## Data on distance to the site's neighbours, change in volume per atom and substitution energy for manganese-doped crystals

For each of 15 manganese-doped crystals, the table gives distance to the site's neighbours, change in volume per atom and substitution energy. The values come from calculations with MACE-MPA-0, carried out in MACE 0.3.16.

| crystal | crystal structure | defect | mean distance to neighbours (Å) | change in volume (%) | substitution energy (eV) |
|---|---|---|---|---|---|
| GeSn | R-3m | Mn-doped, cell of 28 atoms | 2.5597 | -3.047 | 1.18 |
| ZrTa2C3 | P-3m1 | Mn-doped, cell of 24 atoms | 2.2684 | -1.779 | 3.18 |
| HfTiSi2 | P2_1/m | Mn-doped, cell of 32 atoms | 2.6366 | -1.157 | 1.70 |
| Ge3N4 | Fd-3m | Mn-doped, cell of 28 atoms | 1.9902 | -1.095 | -0.20 |
| Mo | bcc | Mn-doped, cell of 32 atoms | 2.7159 | -0.500 | 0.33 |
| Al5Mo | P6_322 | Mn-doped, cell of 36 atoms | 2.7637 | -0.328 | 0.84 |
| TaAlNiAg | F-43m | Mn-doped, cell of 32 atoms | 2.7033 | -0.162 | 0.43 |
| TaCr2 | cubic Laves | Mn-doped, cell of 24 atoms | 2.4429 | -0.108 | -0.25 |
| CoNiSi4 | P4/mmm | Mn-doped, cell of 24 atoms | 2.3460 | -0.009 | 0.57 |
| GaFe3 | P6_3/mmc | Mn-doped, cell of 24 atoms | 2.5937 | 0.103 | 0.02 |
| FeS2 | Pa-3 | Mn-doped, cell of 24 atoms | 2.2906 | 0.601 | -0.11 |
| GaNi | CsCl type | Mn-doped, cell of 32 atoms | 2.5731 | 0.872 | 0.64 |
| FeAs2 | Pnnm | Mn-doped, cell of 24 atoms | 2.4029 | 1.000 | 0.13 |
| TlCu2Te2 | I4/mmm | Mn-doped, cell of 25 atoms | 2.7989 | 1.196 | -0.35 |
| Cu3AsSe4 | I-42m | Mn-doped, cell of 32 atoms | 2.4522 | 1.621 | -0.48 |

The substitution energy is highest for Mn-doped ZrTa2C3 (3.18 eV) and lowest for Mn-doped Cu3AsSe4 (-0.48 eV). A larger change in volume per atom mostly goes with a lower substitution energy in this set. The tendency does not hold in every case. Compare Mn-doped GaNi and Mn-doped Ge3N4: the former has the larger change in volume per atom (0.872 % against -1.095 %), but its substitution energy is higher (0.64 eV against -0.20 eV). Change in volume per atom: 1.000 % (Mn-doped FeAs2) against -0.108 % (Mn-doped TaCr2). Substitution energy: 0.13 eV (Mn-doped FeAs2) against -0.25 eV (Mn-doped TaCr2). Here too the change in volume per atom of Mn-doped FeAs2 is larger and its substitution energy is higher, contrary to the tendency.